This table holds density of states near the Fermi level and mean nearest-neighbour distance for 10 crystals of space group Cmcm, each obtained from PBE calculations run in Quantum ESPRESSO.

```json
[
  {"crystal": "BaNiSeO", "DOS within 0.2 eV of the Fermi level (states/eV per atom)": 0.70, "mean nearest-neighbour distance (Å)": 2.279},
  {"crystal": "Zr3AlN", "DOS within 0.2 eV of the Fermi level (states/eV per atom)": 0.60, "mean nearest-neighbour distance (Å)": 2.398},
  {"crystal": "CaCuSO", "DOS within 0.2 eV of the Fermi level (states/eV per atom)": 0.59, "mean nearest-neighbour distance (Å)": 2.186},
  {"crystal": "BaCoSO", "DOS within 0.2 eV of the Fermi level (states/eV per atom)": 0.51, "mean nearest-neighbour distance (Å)": 2.267},
  {"crystal": "Al2Ni", "DOS within 0.2 eV of the Fermi level (states/eV per atom)": 0.45, "mean nearest-neighbour distance (Å)": 2.545},
  {"crystal": "CaSi", "DOS within 0.2 eV of the Fermi level (states/eV per atom)": 0.45, "mean nearest-neighbour distance (Å)": 2.764},
  {"crystal": "CaGe", "DOS within 0.2 eV of the Fermi level (states/eV per atom)": 0.43, "mean nearest-neighbour distance (Å)": 2.865},
  {"crystal": "SrSi", "DOS within 0.2 eV of the Fermi level (states/eV per atom)": 0.38, "mean nearest-neighbour distance (Å)": 2.876},
  {"crystal": "Al2Cu", "DOS within 0.2 eV of the Fermi level (states/eV per atom)": 0.34, "mean nearest-neighbour distance (Å)": 2.694},
  {"crystal": "BaSi", "DOS within 0.2 eV of the Fermi level (states/eV per atom)": 0.33, "mean nearest-neighbour distance (Å)": 2.957}
]
```

- The density of states near the Fermi level is highest for BaNiSeO at 0.70 states/eV per atom and lowest for BaSi at 0.33 states/eV per atom.
- Crystals with a larger mean nearest-neighbour distance mostly have a lower density of states near the Fermi level.
- The trend breaks for BaNiSeO and CaCuSO. Although the mean nearest-neighbour distance of BaNiSeO is larger, at 2.279 Å against 2.186 Å, its density of states near the Fermi level of 0.70 states/eV per atom is higher than the 0.59 states/eV per atom of CaCuSO.
- The same holds for Zr3AlN and BaCoSO. With 2.398 Å, Zr3AlN has a larger mean nearest-neighbour distance than BaCoSO at 2.267 Å, but its density of states near the Fermi level of 0.60 states/eV per atom is higher than the value of 0.51 states/eV per atom found for BaCoSO.
- Averaged over the 3 crystals that contain oxygen, the density of states near the Fermi level is 0.60 states/eV per atom. The remaining entries average 0.43 states/eV per atom.